This table covers 16 crystals of space group P-43m. Listed are minimum optical phonon frequency, mean nearest-neighbour distance and maximum zone-centre phonon frequency without LO shift, calculated at the PET-OMat-S level with UPET.

| crystal | min. optical phonon at Γ (cm⁻¹) | mean nearest-neighbour distance (Å) | max. phonon at Γ, no LO shift (cm⁻¹) |
|---|---|---|---|
| Na2Cd3Te4 | 34 | 2.9442 | 212 |
| Mn4SnN4 | 67 | 1.9679 | 610 |
| AlGa3P4 | 99 | 2.3818 | 418 |
| Ti3SnC4 | 144 | 2.0766 | 660 |
| Fe4As | -91 | 2.2619 | 365 |
| Na3YMgSe4 | 30 | 2.7603 | 269 |
| AlIn3As4 | 51 | 2.5715 | 311 |
| Na2Cd3Se4 | 44 | 2.7519 | 249 |
| Ge3C5 | 241 | 1.7794 | 839 |
| Mg3Cu3As4 | 41 | 2.5187 | 270 |
| LiAg3Cl4 | 25 | 2.4846 | 302 |
| ZnCd3S4 | 56 | 2.4519 | 282 |
| ZnCd3Te4 | 35 | 2.7630 | 153 |
| In4As3P | 54 | 2.6325 | 278 |
| Ca4GeBr4 | 45 | 2.9501 | 212 |
| Si4GeC3 | 202 | 2.0048 | 662 |

Minimum optical phonon frequency is highest for Ge3C5 (241 cm⁻¹) and lowest for Fe4As (-91 cm⁻¹). The table shows a tendency for minimum optical phonon frequency to be higher where maximum zone-centre phonon frequency without LO shift is higher.

An exception: Fe4As has a maximum zone-centre phonon frequency without LO shift of 365 cm⁻¹ against 212 cm⁻¹ for Ca4GeBr4, so the higher value, but a minimum optical phonon frequency of -91 cm⁻¹ against 45 cm⁻¹, which is lower. The 3 crystals that contain carbon have a mean minimum optical phonon frequency of 196 cm⁻¹. The others average 38 cm⁻¹. A negative value in the phonon column marks an imaginary frequency. This means the structure does not hold in this form.